## Degree of spin polarisation near the Fermi level and formation energy for a set of crystals that contain platinum

Given below are degree of spin polarisation near the Fermi level and formation energy of 10 crystals that contain platinum, as calculated with HSE06 using the unnamed plane-wave code.

| crystal | degree of spin polarisation (%) | formation energy (eV/atom) |
|---|---|---|
| CoPt3 (Cu3Au type) | 2.5 | -0.3871 |
| Fe2NiPt5 (I4/mmm) | 36.4 | -0.4895 |
| V2Zn5Pt (C222) | 8.5 | -0.2207 |
| Fe2PtPb (F-43m) | 23.3 | 0.0248 |
| GaFe2Pt (F-43m) | 49.7 | -0.4067 |
| CoPtH6 (R-3) | 100.0 | 0.0847 |
| MnCo5Pt2 (I4/mmm) | 29.6 | -0.4576 |
| MnCoPtGe (F-43m) | 72.2 | -0.5797 |
| Fe2PdPt5 (I4/mmm) | 25.2 | -0.4549 |
| Al2Ni5Pt (I4/mmm) | 0.3 | -0.5811 |

No consistent trend links the degree of spin polarisation near the Fermi level to the formation energy across these crystals.